The Young's modulus, longitudinal speed of sound and elastic constant C13 shown here for 7 crystals that contain cobalt were not measured but calculated, with PET-OMAD-S as implemented in UPET.

```
crystal    structure  Young's modulus (GPa)  longitudinal speed of sound (km/s)  C13 (GPa)
SrCo2Si2      I4/mmm                    165                                5.74       56.8
CoSb       NiAs type                    177                                4.98       92.1
Al3CoNiRu       P4mm                    244                                6.69      119.1
LuYCo6B4      P6/mmm                    287                                6.41      161.3
YCo3B2        P6/mmm                    280                                6.84      166.9
CoPtO2          R-3m                    274                                5.80      174.3
TaCo2Ir       P4/mmm                    402                                5.54      184.3
```

In most cases, a higher Young's modulus was accompanied by a higher elastic constant C13. An exception to this tendency was LuYCo6B4: its Young's modulus was higher than that of CoPtO2 (287 GPa against 274 GPa), yet its elastic constant C13 was lower (161.3 GPa against 174.3 GPa).